The table below lists the electron affinity and band gap of 13 films that contain gallium, which I calculated with r2SCAN in GPAW. Prior to these calculations, the crystal structures were relaxed with PBE.

| crystal | crystal structure | film | electron affinity (eV) | band gap (eV) |
|---|---|---|---|---|
| AlGa2N3(010) | Imm2 | 19.1 Å | 3.6 | 2.52 |
| Al2GaAsP2(11-20) | P3m1 | 3.9 Å | 3.7 | 2.37 |
| Ga3AlN4(010) | Cm | 8.0 Å | 3.7 | 2.29 |
| Ga4SbAs2P(010) | Cm | 4.1 Å | 3.7 | 1.74 |
| AlGa5N6(10-10) | P31m | 4.8 Å | 4.1 | 1.70 |
| GaAlP2(010) | Pmc2_1 | 20.2 Å | 4.1 | 1.68 |
| AlGaSbP(11-20) | P3m1 | 8.3 Å | 3.8 | 1.47 |
| GaP(110) | zinc blende | 15.6 Å | 4.1 | 1.45 |
| Al4GaP5(100) | I-4 | 17.4 Å | 4.6 | 1.17 |
| GaAs(110) | zinc blende | 10.2 Å | 4.1 | 1.13 |
| AlGa2P2N(100) | Imm2 | 7.3 Å | 4.6 | 0.77 |
| AlGa2As2P(11-20) | P3m1 | 6.0 Å | 4.9 | 0.66 |
| Ga5Sb2As3(110) | – | 10 Å, Sb at the surface | 4.1 | 0.64 |

AlGa2N3(010) has the largest band gap in the table, at 2.52 eV, while the smallest band gap, 0.64 eV, belongs to Ga5Sb2As3(110). In general, the electron affinity is smaller where the band gap is larger, though not in every case. This does not hold for Al4GaP5(100) and Ga5Sb2As3(110). Although the band gap of Al4GaP5(100) is larger (1.17 eV compared with 0.64 eV), its electron affinity of 4.6 eV is larger than the 4.1 eV of Ga5Sb2As3(110).